## Computed volume per atom and band gap across crystals that contain magnesium

For 14 crystals that contain magnesium, we calculated the volume per atom and band gap with PBE as implemented in CP2K.

<table>
<tr><th>crystal</th><th>structure</th><th>volume per atom (Å³)</th><th>band gap (eV)</th></tr>
<tr><td>LaMgScO4</td><td>I4mm</td><td>12.73</td><td>2.625</td></tr>
<tr><td>MgBi2</td><td>Cmcm</td><td>28.86</td><td>0.000</td></tr>
<tr><td>MgSi2</td><td>R-3m</td><td>19.87</td><td>0.000</td></tr>
<tr><td>MgMoPb2O6</td><td>Fm-3m</td><td>13.04</td><td>1.634</td></tr>
<tr><td>MgW</td><td>Cmmm</td><td>17.18</td><td>0.000</td></tr>
<tr><td>MgZn2Cd2S5</td><td>C2/m</td><td>18.87</td><td>0.232</td></tr>
<tr><td>Na4MgAu</td><td>I422</td><td>29.21</td><td>0.000</td></tr>
<tr><td>Mg2Al5</td><td>I4/mmm</td><td>18.16</td><td>0.000</td></tr>
<tr><td>MgSb2O6</td><td>P4_2/mnm</td><td>12.16</td><td>0.448</td></tr>
<tr><td>MgV2O6</td><td>Amm2</td><td>15.40</td><td>1.860</td></tr>
<tr><td>MgCu2Sn</td><td>P6_3/mmc</td><td>17.24</td><td>0.000</td></tr>
<tr><td>Mg4PdO6</td><td>R-3c</td><td>11.30</td><td>1.919</td></tr>
<tr><td>MgCd2S3</td><td>I-4m2</td><td>25.53</td><td>1.536</td></tr>
<tr><td>MgAlCuAs2</td><td>Pmmm</td><td>22.82</td><td>0.000</td></tr>
</table>

The volume per atom mostly decreases as the band gap increases, so a larger band gap usually means a smaller volume per atom. MgCd2S3 and MgW run against this tendency. MgCd2S3 has the larger band gap of the two (1.536 eV against 0.000 eV), yet its volume per atom is larger (25.53 Å³ against 17.18 Å³). Of all crystals listed, Na4MgAu has the largest volume per atom (29.21 Å³), while Mg4PdO6 has the smallest volume per atom (11.30 Å³).